**Crystals of space group Pmmm: calculated transverse speed of sound and maximum zone-centre phonon frequency without LO shift**

The table lists transverse speed of sound and maximum zone-centre phonon frequency without LO shift for 12 crystals of space group Pmmm, all calculated at the PET-OMat-S level with UPET.

| crystal | transverse speed of sound (km/s) | max. phonon at Γ, no LO shift (cm⁻¹) |
|---|---|---|
| CuAgPdSn | 1.8 | 172.03 |
| FeNiPdPt | 2.6 | 223.85 |
| CdSnS2 | 2.1 | 231.82 |
| MnFe2Ni5Ir4 | 2.8 | 247.65 |
| MnCoNiPd | 2.9 | 254.09 |
| Fe2Co3Ni2Pt | 2.9 | 258.06 |
| TiTaAl2 | 3.0 | 309.78 |
| Mn2Al4NiHg | 2.6 | 382.95 |
| ZrNbSi2 | 3.0 | 388.69 |
| Ta3Si5 | 3.2 | 403.18 |
| Ti2TaRuO8 | 3.8 | 738.83 |
| Zr2MnMoB8 | 5.5 | 807.84 |

Between CuAgPdSn (1.8 km/s) and Zr2MnMoB8 (5.5 km/s) lies the whole spread of transverse speed of sound in this table. In general, transverse speed of sound and maximum zone-centre phonon frequency without LO shift go up together here, with a few departures. Compare MnCoNiPd with Mn2Al4NiHg. The transverse speed of sound of MnCoNiPd is 2.9 km/s, that of Mn2Al4NiHg 2.6 km/s, and yet the maximum zone-centre phonon frequency without LO shift of MnCoNiPd (254.09 cm⁻¹) is lower than that of Mn2Al4NiHg (382.95 cm⁻¹).